## Crystals of space group R3m that contain nitrogen: volume per atom, density and lattice parameter c

Here we look at 6 crystals of space group R3m that contain nitrogen. Their volume per atom, density and lattice parameter c were calculated with PBEsol+D3(BJ) in GPAW 26.7.0 and are given in the table.

```json
[
  {"crystal": "ZnSnN2", "volume per atom (Å³)": 13.18, "density (g/cm³)": 6.682, "c (Å)": 16.219},
  {"crystal": "CdSiN2", "volume per atom (Å³)": 11.83, "density (g/cm³)": 5.914, "c (Å)": 16.999},
  {"crystal": "ZnGeN2", "volume per atom (Å³)": 11.33, "density (g/cm³)": 6.081, "c (Å)": 15.663},
  {"crystal": "GaAlN2", "volume per atom (Å³)": 11.03, "density (g/cm³)": 4.696, "c (Å)": 15.426},
  {"crystal": "MgSiN2", "volume per atom (Å³)": 10.67, "density (g/cm³)": 3.127, "c (Å)": 15.813},
  {"crystal": "ZnSiN2", "volume per atom (Å³)": 10.28, "density (g/cm³)": 4.905, "c (Å)": 15.384}
]
```

CdSiN2 has the largest lattice parameter c here, 16.999 Å, while ZnSiN2 has the smallest lattice parameter c, 15.384 Å. The lattice parameter c and the volume per atom mostly rise together here. CdSiN2 and ZnSnN2 go against this. Although CdSiN2 has the larger lattice parameter c of the two, 16.999 Å against 16.219 Å, its volume per atom is smaller, 11.83 Å³ against 13.18 Å³. Replacing one element by heavier members of its group, ZnSiN2 15.384 Å, ZnGeN2 15.663 Å, ZnSnN2 16.219 Å, raises the lattice parameter c each time.